Calculated formation energy, density and mean nearest-neighbour distance of crystals of space group I4mm that contain arsenic

Here we look at 12 crystals of space group I4mm that contain arsenic. Their formation energy, density and mean nearest-neighbour distance, given in the table, come from calculations with PBE carried out in VASP 6.6.1. Only the mean atomic mass does not stem from the calculations, since the formula already determines it.

```json
[
  {"crystal": "In4BAs4P", "mean atomic mass (u)": 80.1, "formation energy (eV/atom)": 0.20, "density (g/cm³)": 5.92, "mean nearest-neighbour distance (Å)": 2.508},
  {"crystal": "GaIn4As4N", "mean atomic mass (u)": 84.3, "formation energy (eV/atom)": 0.14, "density (g/cm³)": 6.51, "mean nearest-neighbour distance (Å)": 2.541},
  {"crystal": "GaIn4SbAs4", "mean atomic mass (u)": 95.0, "formation energy (eV/atom)": 0.01, "density (g/cm³)": 6.38, "mean nearest-neighbour distance (Å)": 2.753},
  {"crystal": "GaIn4As4P", "mean atomic mass (u)": 86.0, "formation energy (eV/atom)": -0.01, "density (g/cm³)": 6.33, "mean nearest-neighbour distance (Å)": 2.744},
  {"crystal": "AlIn4As4P", "mean atomic mass (u)": 81.7, "formation energy (eV/atom)": -0.06, "density (g/cm³)": 5.95, "mean nearest-neighbour distance (Å)": 2.699},
  {"crystal": "Pt6SbAs", "mean atomic mass (u)": 170.9, "formation energy (eV/atom)": -0.12, "density (g/cm³)": 16.91, "mean nearest-neighbour distance (Å)": 2.716},
  {"crystal": "ScGaInAs3", "mean atomic mass (u)": 75.7, "formation energy (eV/atom)": -0.42, "density (g/cm³)": 5.58, "mean nearest-neighbour distance (Å)": 2.681},
  {"crystal": "EuGaRu2As", "mean atomic mass (u)": 99.7, "formation energy (eV/atom)": -0.55, "density (g/cm³)": 8.80, "mean nearest-neighbour distance (Å)": 2.612},
  {"crystal": "BaFe2AsP", "mean atomic mass (u)": 71.0, "formation energy (eV/atom)": -0.68, "density (g/cm³)": 6.21, "mean nearest-neighbour distance (Å)": 2.463},
  {"crystal": "CaFe2AsP", "mean atomic mass (u)": 51.5, "formation energy (eV/atom)": -0.70, "density (g/cm³)": 5.51, "mean nearest-neighbour distance (Å)": 2.397},
  {"crystal": "SrPd2SbAs", "mean atomic mass (u)": 99.4, "formation energy (eV/atom)": -0.75, "density (g/cm³)": 7.38, "mean nearest-neighbour distance (Å)": 2.764},
  {"crystal": "Ba2Pd4SbAsP2", "mean atomic mass (u)": 95.9, "formation energy (eV/atom)": -0.75, "density (g/cm³)": 6.94, "mean nearest-neighbour distance (Å)": 2.681}
]
```

The mean nearest-neighbour distance ranges from 2.397 Å for CaFe2AsP up to 2.764 Å for SrPd2SbAs. There is a general tendency for the mean atomic mass to be higher in crystals whose mean nearest-neighbour distance is larger, even if not every pair follows it. One exception is GaIn4As4P compared with EuGaRu2As. Its mean nearest-neighbour distance of 2.744 Å exceeds the 2.612 Å of EuGaRu2As, while its mean atomic mass of 86.0 u is lower than the 99.7 u of EuGaRu2As.